This table contains 8 crystals that contain niobium. Their densities of states near the Fermi level were computed with LDA in Quantum ESPRESSO. The mean atomic mass listed in the table is obtained from the formula alone.

```
crystal	structure	mean atomic mass (u)	DOS within 0.2 eV of the Fermi level (states/eV per atom)
TiNbCo6	P4/mmm	61.8	1.0
NbVCo6	P4/mmm	62.2	0.9
HfNb2VN4	P2/m	58.9	0.5
Nb3CN2	R32	53.1	0.4
NbRuN2	R-3m	55.5	0.4
NbCoSb	half-Heusler	91.2	1.5
NbN	zinc blende	53.5	0.7
Hf4Nb3	Imm2	141.8	1.3
```

- A higher density of states near the Fermi level is in general accompanied by a higher mean atomic mass.
- The tendency is not followed by TiNbCo6 and NbVCo6. Although the density of states near the Fermi level of TiNbCo6 is higher (1.0 states/eV per atom against 0.9 states/eV per atom), its mean atomic mass is lower than that of NbVCo6 (61.8 u against 62.2 u).
- Crystals that contain nitrogen, 4 in number, average 0.5 states/eV per atom in density of states near the Fermi level, while the remaining crystals average 1.2 states/eV per atom.